Electron affinity, ionisation energy and band gap across films that contain bismuth

Listed here are 14 films that contain bismuth together with their electron affinity, ionisation energy and band gap, each obtained from a PBEsol calculation in VASP. Atomic positions and cells were taken from a prior relaxation with PBE.

| crystal | crystal structure | film | electron affinity (eV) | ionisation energy (eV) | band gap (eV) |
|---|---|---|---|---|---|
| InBi(110) | zinc blende | 9.7 Å | 4.0 | 4.18 | 0.2 |
| Li3YBi2(10-10) | P-3m1 | 8.1 Å | 3.4 | 3.59 | 0.2 |
| Ga2BiSb(110) | I-42d | 8.9 Å | 4.1 | 4.32 | 0.3 |
| BaLiBi(10-10) | P-62m | 7.3 Å | 2.4 | 2.82 | 0.4 |
| Li3Bi(10-11) | P6_3/mmc | 11.2 Å | 2.7 | 3.28 | 0.6 |
| Ge2BiSbTe5(010) | Cm | 12.3 Å | 4.1 | 4.75 | 0.7 |
| Li2NbBiO6(11-20) | R-3 | 10.5 Å | 6.4 | 7.15 | 0.8 |
| Bi2TeO2(101) | I4/mmm | 3.8 Å | 3.8 | 4.68 | 0.9 |
| NaBiO2(001) | C2/c | 7.2 Å | 3.1 | 4.43 | 1.3 |
| GaBiO3(001) | C2/m | 20.7 Å | 3.3 | 5.09 | 1.8 |
| AlBiO3(11-20) | R3c | 10.8 Å | 3.5 | 5.81 | 2.3 |
| BiVO4(110) | I4_1/amd | 10.5 Å | 5.2 | 7.69 | 2.5 |
| YBiO3(11-20) | P3m1 | 7.5 Å | 1.8 | 4.44 | 2.7 |
| BiF3(001) | Pnma | 7.6 Å | 3.4 | 7.73 | 4.4 |

The highest ionisation energy in the set belongs to BiF3(001) (7.73 eV), and the lowest belongs to BaLiBi(10-10) (2.82 eV). On the whole, the ionisation energy follows the band gap. Where the band gap is larger, the ionisation energy is usually higher too. Compare YBiO3(11-20) with Li2NbBiO6(11-20). The former has the larger band gap, 2.7 eV against 0.8 eV, but its ionisation energy is lower, 4.44 eV against 7.15 eV.